For 11 crystals that contain oxygen, the table gives the effective hole mass and minimum direct gap as obtained from PBE calculations carried out with SIESTA. The geometries entering these calculations come from an earlier relaxation with PBEsol.

| crystal | structure | hole mass (mₑ) | minimum direct gap (eV) |
|---|---|---|---|
| Ta3NbO10 | Pm | 2.03 | 2.72 |
| ZrGeO4 | Cmmm | 1.69 | 1.25 |
| Hf3TiO8 | Pmm2 | 1.57 | 2.88 |
| ZrTi3O8 | Pmm2 | 1.44 | 2.98 |
| BaSn2PbO6 | Pm | 1.31 | 0.89 |
| CsYO2 | P6_3/mmc | 1.06 | 3.11 |
| HfSnO3 | I4/m | 1.05 | 1.54 |
| BaTiAl2O6 | R32 | 0.98 | 1.67 |
| HfTi3O8 | R-3m | 0.63 | 1.62 |
| ZrTiPb2O6 | P2_1/c | 0.59 | 1.36 |
| Hf3SnPb2O9 | P4/mmm | 0.47 | 2.16 |

For these crystals, the effective hole mass and the minimum direct gap appear to be unrelated. Among the entries, 3 crystals contain lead. Their effective hole mass averages 0.79 mₑ, while the others average 1.31 mₑ.

Not all of these crystals are necessarily possible to make, and calculations like these do not settle the matter. Some of them exist only on paper.